# A table of point defects in crystals that contain silicon with their distance to the site's neighbours and change in volume per atom

We list below the distance to the site's neighbours and change in volume per atom of 7 point defects in crystals that contain silicon. None of these numbers is measured: all come from MACE-MPA-0 calculations run in MACE 0.3.16.

```
crystal     crystal structure                     defect  mean distance to neighbours (Å)  change in volume (%)
Ti3PdSi4                   Pm                   12.5% Bi                           2.8603                   7.1
HfSiO4                   Cmmm                     25% Cl                           2.6935                  29.4
ZnCu2SiSe4             Pmn2_1                     25% Cd                           2.6790                   1.5
NiSi                    P2_13                     25% Ge                           2.4604                   4.0
Si3GeSnC3                  Cm                    16.7% P                           2.1803                   1.6
Hf3Si3N8                   R3  O-doped, cell of 28 atoms                           1.9012                   1.3
TiSi2O6                  C222                    16.7% N                           1.6769                  −2.3
```

There is a tendency for the change in volume per atom and the distance to the site's neighbours to rise together: crystals with a larger change in volume per atom usually have a larger distance to the site's neighbours. HfSiO4 with 25% Cl and Ti3PdSi4 with 12.5% Bi go against the tendency. Although the change in volume per atom of HfSiO4 with 25% Cl is larger (29.4 % versus 7.1 %), its distance to the site's neighbours is smaller than that of Ti3PdSi4 with 12.5% Bi (2.6935 Å versus 2.8603 Å).